### Calculated Fermi velocity, density of states near the Fermi level and mean nearest-neighbour distance of crystals of space group P3m1

We calculated the Fermi velocity, density of states near the Fermi level and mean nearest-neighbour distance of 8 crystals of space group P3m1 with LDA, using VASP, and the results are listed below. We list the mean atomic mass for reference. It is obtained from the formula alone.

| crystal | mean Fermi velocity (×10⁵ m/s) | DOS within 0.2 eV of the Fermi level (states/eV per atom) | mean atomic mass (u) | mean nearest-neighbour distance (Å) |
|---|---|---|---|---|
| GaCuO2 | 1.24 | 0.4 | 41.32 | 1.881 |
| CuBSe2 | 3.59 | 0.3 | 58.07 | 2.097 |
| VSnPbC | 2.34 | 0.9 | 97.22 | 2.188 |
| HfMoPC | 3.31 | 0.4 | 79.36 | 2.292 |
| CuSbSe2 | 4.07 | 0.5 | 85.81 | 2.445 |
| Cu2RhIr | 3.75 | 0.9 | 105.56 | 2.542 |
| HfTeSe | 4.69 | 0.2 | 128.35 | 2.702 |
| AuSbTe2 | 4.57 | 0.4 | 143.48 | 2.748 |

On the whole, a larger mean nearest-neighbour distance goes with a higher mean atomic mass in this table. Expect some exceptions. Compare HfMoPC with VSnPbC: HfMoPC has a larger mean nearest-neighbour distance (2.292 Å versus 2.188 Å), and still its mean atomic mass of 79.36 u is lower than the 97.22 u of VSnPbC. The mean nearest-neighbour distance ranges from 1.881 Å for GaCuO2 up to 2.748 Å for AuSbTe2.